Results for the mean nearest-neighbour distance, bulk modulus and elastic constant C13 of crystals that contain nitrogen

Using MACE and MACE-MPA-0, we determined the mean nearest-neighbour distance, bulk modulus and elastic constant C13 of 16 crystals that contain nitrogen. The table summarizes these results.

\begin{tabular}{lrrrr}
\hline
crystal & structure & mean nearest-neighbour distance (Å) & bulk modulus (GPa) & C13 (GPa) \\
\hline
GaInSbN & P3m1 & 2.2061 & 55 & 41 \\
V2InN & P6\_3/mmc & 2.2238 & 111 & 73 \\
Ti3Si3N8 & P-6 & 1.7866 & 122 & 76 \\
Y2ScGaN4 & R-3m & 2.2983 & 175 & 89 \\
YGaN2 & P4/mmm & 2.3140 & 158 & 99 \\
Hf2Ti2CN & I-4m2 & 2.1449 & 171 & 107 \\
Hf2InN & P6\_3/mmc & 2.4534 & 154 & 120 \\
YScIn2N4 & I-4m2 & 2.2891 & 169 & 124 \\
Hf2TiC2N & I4mm & 2.2071 & 275 & 128 \\
Hf3C2N & I4/mmm & 2.2809 & 296 & 149 \\
ZrMoCN & R3m & 2.2164 & 227 & 162 \\
TaV6N7 & R-3 & 1.9814 & 222 & 183 \\
Zr2Hf3N5 & R-3m & 2.2582 & 263 & 191 \\
TiNbMo2N4 & P3m1 & 2.1540 & 374 & 220 \\
Zr2Ta3N5 & R-3m & 2.2414 & 310 & 268 \\
TaNb3C2N2 & R-3m & 2.2294 & 340 & 281 \\
\hline
\end{tabular}

Across the table, the bulk modulus and the elastic constant C13 mostly increased together. The tendency did not hold for Y2ScGaN4 compared with Hf2InN: with a higher bulk modulus (175 GPa against 154 GPa), Y2ScGaN4 had a lower elastic constant C13, 89 GPa against 120 GPa. The highest bulk modulus in the table was found for TiNbMo2N4, at 374 GPa, and the lowest for GaInSbN, at 55 GPa.